The data set covers 12 nitrogen interstitials in crystals that contain silicon. For each of them it gives the density of states near the Fermi level and defect formation energy, calculated with PBEsol using the unnamed code.

\begin{tabular}{lrrrr}
\hline
crystal & crystal structure & defect & DOS within 0.4 eV of the Fermi level (states/eV per atom) & defect formation energy (eV) \\
\hline
ZrTiSi2 & Pmn2\_1 & N interstitial, cell of 33 atoms & 0.380 & -0.02 \\
HfTa2Si6 & C222 & N interstitial, cell of 37 atoms & 0.277 & 0.73 \\
Sc4Ir7Si6 & Im-3m & N interstitial, cell of 35 atoms & 0.388 & 0.76 \\
ThPt2Si2 & Immm & N interstitial, −1.2\% biaxial strain in the (100) plane, cell of 26 atoms & 0.462 & 0.85 \\
PdPt3Si4 & Pm & N interstitial, cell of 33 atoms & 0.224 & 1.21 \\
NiSi & P2\_13 & N interstitial, cell of 33 atoms & 0.341 & 1.44 \\
NbSi2 & P6\_422 & N interstitial, cell of 28 atoms & 0.302 & 1.46 \\
Ta2W2Si7Ge & Cm & N interstitial, cell of 37 atoms & 0.256 & 1.66 \\
CoSi2 & fluorite & N interstitial, cell of 49 atoms & 0.267 & 1.77 \\
CoNi3Si8 & Cmmm & N interstitial, cell of 25 atoms & 0.197 & 1.83 \\
Pt2SiGe & P2\_1/m & N interstitial, cell of 33 atoms & 0.256 & 1.94 \\
PtIrSiGe & Pmc2\_1 & N interstitial, cell of 33 atoms & 0.204 & 2.54 \\
\hline
\end{tabular}

On the whole, density of states near the Fermi level and defect formation energy move in opposite directions: where the density of states near the Fermi level is higher, the defect formation energy tends to be lower. Not every pair follows this. The N interstitial in CoSi2 has a higher density of states near the Fermi level than the N interstitial in PdPt3Si4, 0.267 states/eV per atom against 0.224 states/eV per atom, yet its defect formation energy is higher: 1.77 eV against 1.21 eV.

The N interstitial in ThPt2Si2 and the N interstitial in ZrTiSi2 form a further exception. The density of states near the Fermi level of the N interstitial in ThPt2Si2, 0.462 states/eV per atom, is higher than the 0.380 states/eV per atom of the N interstitial in ZrTiSi2, whereas the defect formation energy of the N interstitial in ThPt2Si2, 0.85 eV, is higher than the −0.02 eV of the N interstitial in ZrTiSi2. The highest defect formation energy in the table belongs to the N interstitial in PtIrSiGe, at 2.54 eV, and the lowest to the N interstitial in ZrTiSi2, at −0.02 eV. Of the entries, 3 contain germanium. Their mean defect formation energy is 2.05 eV, while the remaining crystals average 1.11 eV. Neutral defects only are considered here. Their energies count atoms as exchanged with the pure elements.